**Computed values of bulk modulus and elastic constant C11, crystals that contain zirconium**

For 16 crystals that contain zirconium, we calculated the bulk modulus and elastic constant C11 with PBEsol, using the unnamed plane-wave code. The results are collected in the following table.

| crystal | structure | bulk modulus (GPa) | C11 (GPa) |
|---|---|---|---|
| ZrTaAlC | P-6m2 | 168.2 | 313.17 |
| Zr2TaC2N | P3m1 | 272.9 | 506.82 |
| Zr2SiN3 | P-3m1 | 243.3 | 369.44 |
| ZrVGe2 | P4/mmm | 116.0 | 161.89 |
| ZrTi2WGe4 | I-4m2 | 135.6 | 318.48 |
| ZrTe | NiAs type | 105.4 | 145.52 |
| KLaZrO4 | P4/nmm | 91.1 | 167.84 |
| Zr3Al3NiCu2 | P-62m | 137.5 | 222.56 |
| Zr2TaWN2 | P4mm | 169.9 | 319.11 |
| ZrTaC2 | P-3m1 | 286.7 | 548.14 |
| ScZrTaO6 | P4_2nm | 209.4 | 260.73 |
| ZrNbMo2 | Heusler | 195.4 | 307.04 |
| ZrWC | P3m1 | 230.9 | 397.19 |
| Zr2HfC2N | P3m1 | 249.6 | 497.24 |
| ZrAlCN | R3m | 224.8 | 452.05 |
| ZrTiNb2N4 | I-4m2 | 307.2 | 659.03 |

ZrTiNb2N4 has the highest elastic constant C11 of all entries (659.03 GPa), while ZrTe has the lowest (145.52 GPa). In most cases, the crystal with the higher elastic constant C11 also has the higher bulk modulus. ZrTi2WGe4 and ScZrTaO6 go against this tendency. With an elastic constant C11 of 318.48 GPa, ZrTi2WGe4 is above ScZrTaO6 (260.73 GPa), while the bulk modulus of ZrTi2WGe4, 135.6 GPa, is lower than that of ScZrTaO6, 209.4 GPa. Among the entries, 6 crystals contain nitrogen. Their elastic constant C11 averages 467.28 GPa, and that of the other crystals 284.26 GPa. Bear in mind that some of these crystals exist only on paper, and calculations like these don't show which ones can be made.